**The band gaps of crystals that contain lead compared**

Consider the 13 crystals that contain lead in the table below, whose band gaps have been obtained from PBEsol calculations run in the unnamed code. Note that the column for the mean atomic mass comes from the formula alone and not from the calculations.

\begin{tabular}{lrrr}
\hline
crystal & structure & mean atomic mass (u) & band gap (eV) \\
\hline
CsPbCl3 & R-3m & 89.29 & 1.85 \\
PbAu2 & cubic Laves & 200.38 & 0.00 \\
CsPbBr3 & Pnma & 115.96 & 2.76 \\
Pb3O4 & Pbam & 97.94 & 0.93 \\
CsPbCl3 & Amm2 & 89.29 & 2.11 \\
Pb2TeSe & R-3m & 155.24 & 0.41 \\
MgPb2TeO6 & Fm-3m & 66.23 & 2.55 \\
PbI2 & P6\_3mc & 153.67 & 2.16 \\
AuPb2 & I4/mcm & 203.79 & 0.00 \\
Au2Pb & Fd-3m & 200.38 & 0.07 \\
PbF2 & Pnma & 81.73 & 4.22 \\
Pb2Au & I4/mcm & 203.79 & 0.00 \\
PbSe & CsCl type & 143.09 & 0.00 \\
\hline
\end{tabular}

Broadly speaking, the crystals with a larger band gap are those with a lower mean atomic mass, though the link is a tendency rather than a rule. A case that runs against it is PbI2, whose band gap of 2.16 eV exceeds the 0.93 eV of Pb3O4, while its mean atomic mass of 153.67 u is higher than the value for Pb3O4, 97.94 u. We find another departure from the pattern in CsPbBr3 and CsPbCl3 (R-3m). With 2.76 eV, the band gap of CsPbBr3 is larger than the 1.85 eV of CsPbCl3 (R-3m), and yet the mean atomic mass of CsPbBr3, 115.96 u, is higher than that of CsPbCl3 (R-3m), 89.29 u. Among the crystals, 4 contain gold. Their mean band gap is 0.02 eV, against 1.89 eV for the others.